Table of bulk modulus, mean nearest-neighbour distance and shear modulus for crystals that contain arsenic

Below are 9 crystals that contain arsenic. For each, the bulk modulus, mean nearest-neighbour distance and shear modulus are given. The values come from PBEsol calculations in VASP.

```
crystal,structure,bulk modulus (GPa),mean nearest-neighbour distance (Å),shear modulus (GPa)
In3SbAsP,Pm,53.01,2.6172,25.20
Al3GaSb3As,Amm2,55.69,2.5725,29.63
Ga4Sb3As,P-43m,55.09,2.5535,32.78
Ga4Sb2AsP,P3m1,60.76,2.4874,34.25
Al6Sb3AsP2,P31m,63.97,2.4661,33.24
Al6Sb2AsP3,C2,71.13,2.4431,37.18
ZnCdSi2As4,I-4,70.95,2.4086,37.52
NiAsSe,P2_13,120.60,2.3933,63.10
B4As3N,P-43m,169.34,1.8344,148.20
```

As a rule, the shear modulus is lower where the mean nearest-neighbour distance is larger. The rule is not strict. Not every pair fits. For Ga4Sb2AsP the mean nearest-neighbour distance is 2.4874 Å and the shear modulus is 34.25 GPa. For Al6Sb3AsP2 they are 2.4661 Å and 33.24 GPa. The shear modulus of Ga4Sb2AsP is higher, although its mean nearest-neighbour distance is larger. Of all entries, In3SbAsP has the largest mean nearest-neighbour distance: 2.6172 Å. At the other end is B4As3N, with 1.8344 Å.

These calculations do not show whether all of these crystals can be made. Some exist only on paper.